**Density of states near the Fermi level, change in volume per atom and distance to the site's neighbours of point defects in crystals that contain tin: calculated values**

The table lists the density of states near the Fermi level, change in volume per atom and distance to the site's neighbours of 6 point defects in crystals that contain tin, as calculated with PBEsol in SIESTA.

\begin{tabular}{lrrrrr}
\hline
crystal & crystal structure & defect & DOS within 0.4 eV of the Fermi level (states/eV per atom) & change in volume (\%) & mean distance to neighbours (Å) \\
\hline
CuAu5Sn6 & R-3 & 10\% Zn & 0.354 & -0.56 & 2.792 \\
In2AuSn2 & Aea2 & 16.7\% Zn & 0.423 & -0.14 & 2.852 \\
CuAuSn2 & P3m1 & 5.56\% Bi & 0.332 & 0.77 & 2.868 \\
Sr2RuSnO6 & I4/m & 16.7\% N & 0.456 & 0.68 & 1.991 \\
Sn & I4\_1/amd & 6.25\% Al & 0.475 & -1.93 & 2.949 \\
SnP & rock salt & Bi-doped, cell of 32 atoms & 0.328 & 0.95 & 2.845 \\
\hline
\end{tabular}

The density of states near the Fermi level ranges from 0.328 states/eV per atom for Bi-doped SnP to 0.475 states/eV per atom for Sn with 6.25% Al. Crystals with a higher density of states near the Fermi level tend to have a smaller change in volume per atom. Against the trend, a higher density of states near the Fermi level is found for Sr2RuSnO6 with 16.7% N than for CuAu5Sn6 with 10% Zn (0.456 states/eV per atom and 0.354 states/eV per atom), whereas the change in volume per atom of Sr2RuSnO6 with 16.7% N is larger: 0.68 %, compared with -0.56 %.